Calculated electron affinity, minimum direct gap and ionisation energy of films with (11-20) faces

For 9 films with (11-20) faces, the electron affinity, minimum direct gap and ionisation energy were calculated with optB88-vdW, using CP2K. The results are given in the following table. The crystal structures had been relaxed beforehand with r2SCAN.

```
crystal          crystal structure    film  electron affinity (eV)  minimum direct gap (eV)  ionisation energy (eV)
Pb2TeS(11-20)                 R-3m   4.4 Å                   3.365                    1.654                     4.8
CdSnAs2(11-20)                R-3m   4.0 Å                   4.072                    1.450                     5.3
Al4PN3(11-20)                 P3m1   8.2 Å                   3.601                    1.123                     4.7
SnPb4Te5(11-20)               R-3m   9.1 Å                   3.953                    0.909                     4.8
InBP2(11-20)                   R3m   7.3 Å                   4.529                    0.888                     5.2
Cs2O(11-20)                   R-3m  10.3 Å                   1.809                    0.764                     2.5
SrBi2O6(11-20)               P-31m   8.4 Å                   6.466                    0.732                     7.2
GaCuO2(11-20)                 R-3m   4.5 Å                   4.421                    0.538                     5.0
BaAgAs(11-20)             P6_3/mmc   9.0 Å                   3.154                    0.349                     3.5
```

Within this set of crystals, the ionisation energy and the minimum direct gap showed no clear connection. Among the crystals in the table, 3 contain oxygen. Their mean minimum direct gap was 0.678 eV, while that of the others was 1.062 eV. Of the crystals in the table, Pb2TeS(11-20) had the largest minimum direct gap, at 1.654 eV, and BaAgAs(11-20) the smallest, at 0.349 eV. The ionisation energy was almost equal for CdSnAs2(11-20) (5.3 eV) and InBP2(11-20) (5.2 eV), whereas the minimum direct gap was 1.450 eV for the former and 0.888 eV for the latter.